The table lists the outward shift of the neighbours, maximum shift of a host atom and maximum atomic spin moment of 8 lanthanum vacancies. All values were calculated with PBE in VASP.

```
crystal    crystal structure                                                                defect  mean outward shift of neighbours (Å)  max. shift of a host atom (Å)  max. spin moment of an atom (μB)
La5YO9                  P3m1                            La vacancy (site 5 of 5), cell of 44 atoms                                   0.4                           0.70                             0.200
LaMnSi                P4/nmm                                          La vacancy, cell of 23 atoms                                   0.0                           0.12                             2.044
LaYAl2O6                 R32                                          La vacancy, cell of 39 atoms                                   0.1                           0.10                             0.284
La3YO6                  P3m1                            La vacancy (site 1 of 3), cell of 29 atoms                                   0.4                           0.94                             0.263
La2O3                  P-3m1  La vacancy, +2% biaxial strain in the (0001) plane, cell of 29 atoms                                   0.4                           0.94                             0.270
LaCl3                 P6_3/m                                          La vacancy, cell of 23 atoms                                   0.1                           0.23                             0.258
LaScAl2O6               Imm2                                          La vacancy, cell of 39 atoms                                   0.1                           0.12                             0.591
La2HfWO8                  Pc                            La vacancy (site 2 of 2), cell of 23 atoms                                   0.2                           0.56                             0.488
```

The maximum atomic spin moment ranges from 0.200 μB for the La vacancy in La5YO9 to 2.044 μB for the La vacancy in LaMnSi. There is an inverse trend between the outward shift of the neighbours and the maximum atomic spin moment. Crystals with a larger outward shift of the neighbours mostly show a smaller maximum atomic spin moment. An exception is the La vacancy in La2O3. Its outward shift of the neighbours of 0.4 Å is larger than the 0.1 Å of the La vacancy in LaCl3. Its maximum atomic spin moment of 0.270 μB is larger than the 0.258 μB of the La vacancy in LaCl3.